Calculated values for films that contain carbon, surface energy, electron affinity, ionisation energy and minimum direct gap

Using PBEsol in Quantum ESPRESSO, we computed the surface energy, electron affinity, ionisation energy and minimum direct gap of 9 films that contain carbon. The table summarizes what came out.

\begin{tabular}{lrrrrrr}
\hline
crystal & crystal structure & film & surface energy (J/m²) & electron affinity (eV) & ionisation energy (eV) & minimum direct gap (eV) \\
\hline
NbSi3C4(11-20) & R3m & 6.3 Å & 2.34 & 4.344 & 4.6 & 0.255 \\
VGaC2(11-20) & P6\_3mc & 6.6 Å & 1.98 & 4.123 & 4.6 & 0.569 \\
HfSiC2(11-20) & P3m1 & 8.2 Å & 1.62 & 3.227 & 3.7 & 0.570 \\
LiC(010) & Immm & 7.2 Å & 0.96 & 3.664 & 6.2 & 2.678 \\
Si2GeC(100) & Pmn2\_1 & 6.6 Å & 0.87 & 4.475 & 5.0 & 0.691 \\
GeSn2C(11-20) & R3m & 3.9 Å & 0.56 & 4.086 & 4.6 & 0.601 \\
Na2PdC2(11-20) & P-3m1 & 8.9 Å & 0.44 & 3.151 & 3.8 & 0.611 \\
Cs4CuRhC4(11-20) & P-3m1 & 11.2 Å & 0.25 & 1.187 & 2.1 & 0.911 \\
BaP2C(10-10) & R-3m & 4.5 Å & 0.20 & 3.110 & 4.4 & 1.286 \\
\hline
\end{tabular}

The table shows an inverse tendency between minimum direct gap and surface energy. A larger minimum direct gap mostly comes with a lower surface energy. A counterexample: LiC(010) (minimum direct gap 2.678 eV, surface energy 0.96 J/m²) and Na2PdC2(11-20) (minimum direct gap 0.611 eV, surface energy 0.44 J/m²). The minimum direct gap of LiC(010) is larger, yet its surface energy is higher. Of the crystals listed, LiC(010) has the largest minimum direct gap (2.678 eV) and NbSi3C4(11-20) has the smallest minimum direct gap (0.255 eV).